Computed shear modulus, bulk modulus and lattice parameter a for crystals of the Cu3Au type

We ran SevenNet-0 in SevenNet on 14 crystals of the Cu3Au type. What came out is the shear modulus, bulk modulus and lattice parameter a you see in the table.

| crystal | shear modulus (GPa) | bulk modulus (GPa) | a (Å) |
|---|---|---|---|
| NiRh3 | 77 | 268.58 | 3.78 |
| GaRu3 | 17 | 254.48 | 3.82 |
| TiNi3 | 59 | 202.13 | 3.61 |
| InPt3 | 38 | 194.46 | 4.05 |
| Ni3Cu | 63 | 182.57 | 3.53 |
| MnNi3 | 59 | 180.97 | 3.56 |
| CoCu3 | 45 | 156.79 | 3.61 |
| Fe3Sn | 62 | 155.20 | 3.81 |
| Zr3Ga | 14 | 101.44 | 4.36 |
| TiAl3 | 10 | 95.97 | 3.98 |
| TiCu3 | 20 | 85.67 | 3.70 |
| InAg3 | 12 | 79.20 | 4.24 |
| MnZn3 | 19 | 72.29 | 3.81 |
| ThSn3 | 11 | 60.16 | 4.76 |

For the lattice parameter a, the two ends are ThSn3 at 4.76 Å and Ni3Cu at 3.53 Å. Put the shear modulus next to the lattice parameter a. Mostly, when one goes up, the other goes down. The trend isn't perfect. Compare NiRh3 with MnNi3. Shear modulus: 77 GPa and 59 GPa. Lattice parameter a: 3.78 Å and 3.56 Å. So NiRh3 has the higher shear modulus, but its lattice parameter a is larger. There are 4 crystals here that contain nickel. On average their lattice parameter a is 3.62 Å, against 4.01 Å for the remaining ones.